This table collects calculated mean nearest-neighbour distance and minimum direct gap for 12 crystals of space group Cc that contain tin. All values come from PBE calculations carried out in VASP.

| crystal | mean nearest-neighbour distance (Å) | minimum direct gap (eV) |
|---|---|---|
| GeSnO4 | 1.829 | 2.668 |
| SiGeSnSe6 | 2.372 | 1.219 |
| Cu2SnO3 | 1.944 | 0.351 |
| SiGeSnTe6 | 2.661 | 0.473 |
| Si2Ge3Sn | 2.457 | 0.408 |
| Au2SnS3 | 2.351 | 1.240 |
| Mg2GeSnO6 | 1.889 | 2.131 |
| SiGeSnO6 | 1.735 | 2.467 |
| SiGeSnS6 | 2.215 | 1.872 |
| SiSnN2O | 1.749 | 2.286 |
| SnCO4 | 1.604 | 1.859 |
| SnO2 | 1.963 | 2.105 |

A larger mean nearest-neighbour distance generally goes with a smaller minimum direct gap in this table, with some exceptions. Compared with SnCO4, GeSnO4 has the larger mean nearest-neighbour distance (1.829 Å against 1.604 Å) and yet the larger minimum direct gap (2.668 eV against 1.859 eV). Another exception concerns SiGeSnSe6 and Cu2SnO3. Of the two, SiGeSnSe6 has the larger mean nearest-neighbour distance, 2.372 Å as opposed to 1.944 Å, whereas its minimum direct gap is larger: 1.219 eV for SiGeSnSe6 and 0.351 eV for Cu2SnO3.